The table lists the substitution energy and maximum gap near the Fermi level of 10 point defects in crystals that contain selenium, which we calculate with PBEsol in GPAW 26.7.0.

```
crystal    crystal structure                                                                defect  substitution energy (eV)  max. gap near the Fermi level (eV)
MgSc2Se4            I4_1/amd                                            Bi-doped, cell of 28 atoms                     3.100                               0.813
K3BaSe2Cl             P4/mmm                                             I-doped, cell of 28 atoms                     0.955                               1.036
NaInSe2                 R-3m                                            Si-doped, cell of 28 atoms                     1.282                               0.811
MnSe                    R-3m                                             I-doped, cell of 28 atoms                     0.897                               0.478
MgZnSe2                 P3m1  Br-doped, −0.8% biaxial strain in the (0001) plane, cell of 36 atoms                     1.198                               1.563
NbCu3Se4               P-43m                                            Hf-doped, cell of 32 atoms                    -0.117                               1.322
WSe2                       –                                     Mo-doped, sheet, cell of 36 atoms                    -0.386                               1.593
Zn2TeSe                  R3m                                            Cl-doped, cell of 28 atoms                     1.019                               0.478
Al2Se3                    Cc                                            Te-doped, cell of 30 atoms                     0.865                               1.438
Na3CaYSe4              P-43m                                            Sr-doped, cell of 36 atoms                     1.137                               2.425
```

The substitution energy ranges from -0.386 eV for Mo-doped WSe2 to 3.100 eV for Bi-doped MgSc2Se4. Sorting by the substitution energy leaves the maximum gap near the Fermi level without any clear pattern. All defects here carry no charge. Their energies assume that atoms are exchanged with the pure elements.